Band gap, maximum zone-centre phonon frequency without LO shift and minimum optical phonon frequency, computed for crystals that contain yttrium

We calculated band gap, maximum zone-centre phonon frequency without LO shift and minimum optical phonon frequency for 10 crystals that contain yttrium with PBE, using VASP 6.6.1, and put the results in the table below.

```
crystal               band gap (eV)  max. phonon at Γ, no LO shift (cm⁻¹)  min. optical phonon at Γ (cm⁻¹)
YPtBi (half-Heusler)           0.00                                 154.0                            108.0
YAg2P2 (I4/mmm)                0.00                                 290.7                             41.0
YSi2 (P6/mmm)                  0.00                                 396.1                            129.3
YGaN2 (P4/mmm)                 0.00                                 528.0                           -256.9
YScInN3 (P3m1)                 1.19                                 573.6                             99.2
Y3GaN4 (P3m1)                  0.82                                 593.2                             85.3
YSc2InN4 (P2/m)                0.81                                 594.7                            108.6
Y2GaInO6 (P-6m2)               2.17                                 663.7                             33.8
YTi3N4 (Pm-3m)                 0.00                                 679.0                            158.5
Y2SiGeO7 (Cm)                  4.40                                 989.1                             92.2
```

In most cases, a crystal with a higher maximum zone-centre phonon frequency without LO shift also has a larger band gap. YTi3N4 and YScInN3 don't follow the trend. The maximum zone-centre phonon frequency without LO shift of YTi3N4 is 679.0 cm⁻¹, that of YScInN3 573.6 cm⁻¹, yet YTi3N4 has the smaller band gap: 0.00 eV against 1.19 eV.

The convention in the table is simple: imaginary frequencies are shown as negative values. One of those is enough to say the structure isn't stable in this arrangement.